Calculated formation energy, bulk modulus and Young's modulus of crystals that contain vanadium

Listed here are 9 crystals that contain vanadium together with their formation energy, bulk modulus and Young's modulus, as calculated in MACE at the MACE-MPA-0 level.

| crystal | structure | formation energy (eV/atom) | bulk modulus (GPa) | Young's modulus (GPa) |
|---|---|---|---|---|
| TaNbVN3 | Pm | -0.973 | 321.67 | 346.0 |
| V3C2 | Pnma | -0.458 | 319.93 | 341.1 |
| Ta3Nb4VC6N2 | Cm | -0.389 | 294.71 | 230.2 |
| TaV2N3 | Cm | -0.965 | 290.84 | 305.7 |
| ScVB4 | Pmmm | -0.788 | 227.67 | 454.6 |
| HfTaVC2 | R3m | -0.517 | 220.74 | 250.3 |
| V2MnFe | P4/mmm | -0.242 | 210.71 | 248.3 |
| V3MoSi2 | Fmm2 | -0.409 | 188.78 | 214.8 |
| V2Ni6Si3Ge | P3m1 | -0.378 | 172.59 | 98.5 |

On the whole, the formation energy tends to be lower where the Young's modulus is higher. Compare V2MnFe and V3MoSi2: the Young's modulus is higher for V2MnFe (248.3 GPa as opposed to 214.8 GPa), yet the formation energy of V2MnFe is higher, at -0.242 eV/atom against -0.409 eV/atom. Not all of these crystals need be possible to make. Calculations like these do not decide that, and some exist only on paper.